The following table holds 8 crystals of space group P-42m together with their density and elastic constant C13, all calculated by me with r2SCAN in the unnamed code.

```
crystal,density (g/cm³),C13 (GPa)
ZnAl2Te4,4.85,26.6
Al2HgTe4,5.52,22.9
CaAl2Te4,3.88,18.2
ScAlGa2N4,4.68,149.0
Ga4SbAs2P,5.13,47.9
ScAlIn2N4,5.36,133.4
Al2CdTe4,4.88,22.8
Al4SbAs2P,3.58,53.1
```

Knowing the density of a crystal in this table tells me little about its elastic constant C13. In this table Al2HgTe4 has the highest density, 5.52 g/cm³, and Al4SbAs2P the lowest, 3.58 g/cm³.